The following table contains the defect formation energy and outward shift of the neighbours of 16 tellurium vacancies. These values were obtained by calculation with rev-vdW-DF2, run in VASP.

| crystal | crystal structure | defect | defect formation energy (eV) | mean outward shift of neighbours (Å) |
|---|---|---|---|---|
| Ge2BiSb3Te8 | Pm | Te vacancy (site 8 of 8), cell of 27 atoms | 1.65 | -0.10 |
| WTe2 | P6_3/mmc | Te vacancy, cell of 23 atoms | 2.84 | -0.19 |
| WMoTe4 | P-3m1 | Te vacancy (site 3 of 4), cell of 35 atoms | 2.79 | -0.24 |
| TaWTe4 | P-6m2 | Te vacancy (next to 3 Ta), cell of 23 atoms | 2.37 | -0.22 |
| GaGe2SbTe5 | P3m1 | Te vacancy (next to 3 Ga), cell of 35 atoms | 1.00 | 0.30 |
| WMoTe2Se2 | P3m1 | Te vacancy (site 3 of 4), cell of 35 atoms | 2.12 | -0.21 |
| Mo2Te2SeS | P3m1 | Te vacancy (site 2 of 2), cell of 23 atoms | 2.34 | -0.07 |
| HfTe2 | CdI2 type | Te vacancy, −2.4% biaxial strain in the (0001) plane, cell of 26 atoms | 1.69 | 0.25 |
| GeSb4Te7 | P-3m1 | Te vacancy (site 1 of 4), cell of 35 atoms | 1.54 | -0.16 |
| SnBiSbTe4 | R3m | Te vacancy (next to 3 Sb), cell of 27 atoms | 1.69 | -0.10 |
| GeSb2Te2Se2 | R3m | Te vacancy (next to 6 Sb), cell of 27 atoms | 1.57 | -0.15 |
| NbWTeS3 | P3m1 | Te vacancy, +0.8% biaxial strain in the (0001) plane, cell of 23 atoms | 2.09 | -0.08 |
| BiSb5Te9 | P3m1 | Te vacancy (site 1 of 9), cell of 44 atoms | 1.50 | -0.13 |
| W2TeSe3 | C2/m | Te vacancy, cell of 23 atoms | 2.41 | -0.11 |
| AlBiSb2Te5 | P3m1 | Te vacancy (site 3 of 5), cell of 35 atoms | 1.37 | -0.37 |
| NbWTe4 | P-6m2 | Te vacancy (next to 3 Nb), cell of 23 atoms | 2.08 | 0.25 |

The defect formation energy ranged from 1.00 eV for the Te vacancy in GaGe2SbTe5 to 2.84 eV for the Te vacancy in WTe2. Knowing the outward shift of the neighbours of a crystal in this table gave little indication of its defect formation energy. Averaged over the 7 crystals that contain antimony, the defect formation energy was 1.47 eV, and over the remaining ones 2.30 eV. Only neutral defects were considered, and the reference for exchanged atoms was the pure elements.